Outward shift of the neighbours and maximum shift of a host atom of point defects in crystals that contain germanium: calculated values

Calculations with PET-OMat-S in UPET 0.3.1 gave the outward shift of the neighbours and maximum shift of a host atom of 11 point defects in crystals that contain germanium, which the table reports.

```
crystal   crystal structure                                                defect  mean outward shift of neighbours (Å)  max. shift of a host atom (Å)
NiPdSiGe             P2_1/m                          Ge vacancy, cell of 31 atoms                                 0.033                          0.078
Si7Ge                 I-42m                          Ge vacancy, cell of 31 atoms                                -0.144                          0.154
SiGe                   Imm2     Ge-on-Si antisite (site 5 of 5), cell of 30 atoms                                 0.043                          0.045
Ge3Sn                   R3m                          Sn vacancy, cell of 27 atoms                                -0.487                          0.597
GeBi2Te4                  –    Te vacancy (next to 3 Bi), sheet, cell of 27 atoms                                -0.106                          0.150
Si3GeO8                C2/m            Si vacancy (site 2 of 2), cell of 35 atoms                                 0.114                          0.151
ThRu2Ge2             I4/mmm                   Ru-on-Th antisite, cell of 25 atoms                                 0.011                          0.163
Si3Ge5                   Cm     Ge-on-Si antisite (site 1 of 6), cell of 32 atoms                                 0.039                          0.048
SiGe2                  C2/m  Si vacancy (next to 2 Ge and 2 Si), cell of 35 atoms                                -0.535                          2.024
SiGe4Sn3                 Cm            Sn vacancy (site 3 of 3), cell of 31 atoms                                -0.307                          0.642
Fe6Ge2B               P-62m                          Ge vacancy, cell of 26 atoms                                -0.067                          0.082
```

Across the table, the outward shift of the neighbours mostly decreases as the maximum shift of a host atom increases. The Si vacancy in Si3GeO8 and the Ge vacancy in NiPdSiGe depart from this tendency. The maximum shift of a host atom of the Si vacancy in Si3GeO8 is larger (0.151 Å against 0.078 Å), but its outward shift of the neighbours is larger (0.114 Å against 0.033 Å). Of all entries, the Si vacancy in Si3GeO8 has the largest outward shift of the neighbours (0.114 Å) and the Si vacancy in SiGe2 the smallest outward shift of the neighbours (-0.535 Å).